Calculated values of density, mean nearest-neighbour distance, formation energy and band gap for crystals that contain silicon

The table below gives the density, mean nearest-neighbour distance, formation energy and band gap for 9 crystals that contain silicon. All values were obtained from r2SCAN calculations carried out in VASP 6.6.1.

```json
[
  {"crystal": "Cd3Os4Si3", "structure": "C2/m", "density (g/cm³)": 12.9, "mean nearest-neighbour distance (Å)": 2.516, "formation energy (eV/atom)": 0.08, "band gap (eV)": 0.00},
  {"crystal": "Co2SiGe", "structure": "P2_1", "density (g/cm³)": 8.1, "mean nearest-neighbour distance (Å)": 2.319, "formation energy (eV/atom)": -0.26, "band gap (eV)": 0.00},
  {"crystal": "SnSiO4", "structure": "Pnc2", "density (g/cm³)": 5.9, "mean nearest-neighbour distance (Å)": 1.777, "formation energy (eV/atom)": -2.27, "band gap (eV)": 3.30},
  {"crystal": "TaSiSnC", "structure": "P3m1", "density (g/cm³)": 8.3, "mean nearest-neighbour distance (Å)": 2.185, "formation energy (eV/atom)": 0.63, "band gap (eV)": 0.00},
  {"crystal": "Si5Ge5Sn2", "structure": "Cm", "density (g/cm³)": 4.4, "mean nearest-neighbour distance (Å)": 2.444, "formation energy (eV/atom)": 0.09, "band gap (eV)": 0.26},
  {"crystal": "RuSi", "structure": "zinc blende", "density (g/cm³)": 5.8, "mean nearest-neighbour distance (Å)": 2.289, "formation energy (eV/atom)": 0.26, "band gap (eV)": 0.37},
  {"crystal": "SiGeSn", "structure": "Cm", "density (g/cm³)": 4.8, "mean nearest-neighbour distance (Å)": 2.468, "formation energy (eV/atom)": 0.09, "band gap (eV)": 0.34},
  {"crystal": "Ti2VWSi4", "structure": "Pmm2", "density (g/cm³)": 6.4, "mean nearest-neighbour distance (Å)": 2.567, "formation energy (eV/atom)": -0.31, "band gap (eV)": 0.00},
  {"crystal": "SiC3", "structure": "P3m1", "density (g/cm³)": 3.3, "mean nearest-neighbour distance (Å)": 1.650, "formation energy (eV/atom)": 0.41, "band gap (eV)": 1.64}
]
```

The density of SnSiO4 (5.9 g/cm³) is close to that of RuSi (5.8 g/cm³), while the band gap of SnSiO4 (3.30 eV) departs clearly from that of RuSi (0.37 eV). The density and the band gap are inversely correlated: where the density is higher, the band gap is usually smaller. Comparing SnSiO4 and Si5Ge5Sn2 shows a deviation from this behaviour, since SnSiO4 combines a higher density (5.9 g/cm³ against 4.4 g/cm³) with a band gap that is larger (3.30 eV against 0.26 eV).